### Table of Young's modulus, elastic constant C33 and elastic constant C11 for crystals of three elements

All values in the following table come from MACE-MPA-0 calculations in MACE and give the Young's modulus, elastic constant C33 and elastic constant C11 of 14 crystals of three elements.

```json
[
  {"crystal": "Cr3WN4", "structure": "P-6m2", "Young's modulus (GPa)": 344, "C33 (GPa)": 505.44, "C11 (GPa)": 459.90},
  {"crystal": "TiTaN2", "structure": "R-3m", "Young's modulus (GPa)": 269, "C33 (GPa)": 333.21, "C11 (GPa)": 412.86},
  {"crystal": "GaInO3", "structure": "R32", "Young's modulus (GPa)": 190, "C33 (GPa)": 254.13, "C11 (GPa)": 293.02},
  {"crystal": "Fe3PdPt", "structure": "P4mm", "Young's modulus (GPa)": 182, "C33 (GPa)": 199.68, "C11 (GPa)": 288.98},
  {"crystal": "Ni4PtGe", "structure": "P-6m2", "Young's modulus (GPa)": 94, "C33 (GPa)": 326.17, "C11 (GPa)": 269.13},
  {"crystal": "TiTaGe2", "structure": "P4/mmm", "Young's modulus (GPa)": 167, "C33 (GPa)": 361.42, "C11 (GPa)": 230.78},
  {"crystal": "TiPdSi", "structure": "P-62m", "Young's modulus (GPa)": 179, "C33 (GPa)": 207.03, "C11 (GPa)": 222.94},
  {"crystal": "CoRuSn2", "structure": "P6/mmm", "Young's modulus (GPa)": 150, "C33 (GPa)": 259.13, "C11 (GPa)": 214.08},
  {"crystal": "MgZn4O5", "structure": "R3m", "Young's modulus (GPa)": 116, "C33 (GPa)": 214.84, "C11 (GPa)": 202.63},
  {"crystal": "MgCuO2", "structure": "P3m1", "Young's modulus (GPa)": 80, "C33 (GPa)": 148.60, "C11 (GPa)": 180.47},
  {"crystal": "SrPbO2", "structure": "P4/mmm", "Young's modulus (GPa)": 104, "C33 (GPa)": 162.06, "C11 (GPa)": 137.95},
  {"crystal": "BaIrGe", "structure": "P4/nmm", "Young's modulus (GPa)": 41, "C33 (GPa)": 27.62, "C11 (GPa)": 87.02},
  {"crystal": "GaAuSe2", "structure": "R3m", "Young's modulus (GPa)": 22, "C33 (GPa)": 33.02, "C11 (GPa)": 74.63},
  {"crystal": "FeCuSe2", "structure": "P3m1", "Young's modulus (GPa)": 32, "C33 (GPa)": 102.38, "C11 (GPa)": 61.81}
]
```

- The elastic constant C11 and the elastic constant C33 broadly move together here, with a higher elastic constant C11 typically paired with a higher elastic constant C33.
- The tendency does not hold for Fe3PdPt and CoRuSn2. Although the elastic constant C11 of Fe3PdPt is higher (288.98 GPa against 214.08 GPa), its elastic constant C33 is lower than that of CoRuSn2 (199.68 GPa against 259.13 GPa).
- The elastic constant C33 ranges from 27.62 GPa for BaIrGe up to 505.44 GPa for Cr3WN4.